# Results for single layers: energy above the bulk and mean nearest-neighbour distance

Each row gives energy above the bulk and mean nearest-neighbour distance for one of 9 single layers. The values come from HSE06+D3 calculations in VASP 6.6.1.

```
crystal    energy above the bulk (J/m²)  mean nearest-neighbour distance (Å)
NbBr2O                            0.175                               2.2075
SiS                               0.176                               2.1444
In2TeSe                           0.182                               2.7392
FeSn2C6N6                         0.192                               1.3433
Sn4TeS7                           0.203                               2.5899
InGeTe3                           0.208                               2.6257
ZrS3                              0.257                               2.3219
Mo4Se7S                           0.341                               2.4650
HfW2O8                            0.427                               1.7885
```

For these crystals, the energy above the bulk and the mean nearest-neighbour distance appear unrelated.